# Crystals that contain antimony: computed density, volume per atom and density of states near the Fermi level

For 9 crystals that contain antimony we compute the density, volume per atom and density of states near the Fermi level with PBE in SIESTA. The table gives the values. Unlike the other columns, the mean atomic mass results from the formula alone.

| crystal | structure | density (g/cm³) | mean atomic mass (u) | volume per atom (Å³) | DOS within 0.2 eV of the Fermi level (states/eV per atom) |
|---|---|---|---|---|---|
| InCuAu2Sb | P3m1 | 10.910 | 138.8 | 21.13 | 0.4 |
| V6BiSb | P-6m2 | 8.102 | 79.5 | 16.30 | 0.9 |
| ZnInNiSb | P3m1 | 7.573 | 90.2 | 19.77 | 0.4 |
| Sn3Sb5 | P4mm | 6.426 | 120.6 | 31.17 | 0.3 |
| Ga2SbN | P3m1 | 5.594 | 68.8 | 20.42 | 0.3 |
| In4BiSbP2 | Cm | 5.431 | 106.5 | 32.56 | 0.1 |
| La2Be3Sb4 | P-6m2 | 4.927 | 88.0 | 29.65 | 0.3 |
| NaSb | P4/mmm | 4.505 | 72.4 | 26.68 | 0.3 |
| Al4Sb2PN | R3m | 3.627 | 49.6 | 22.68 | 0.2 |

The volume per atom spans from 16.30 Å³ for V6BiSb to 32.56 Å³ for In4BiSbP2. Sorting by density of states near the Fermi level, we find that the volume per atom mostly falls as the density of states near the Fermi level rises. Sn3Sb5 departs from this tendency. Its density of states near the Fermi level is higher than that of Al4Sb2PN (0.3 states/eV per atom against 0.2 states/eV per atom), but its volume per atom is larger (31.17 Å³ against 22.68 Å³).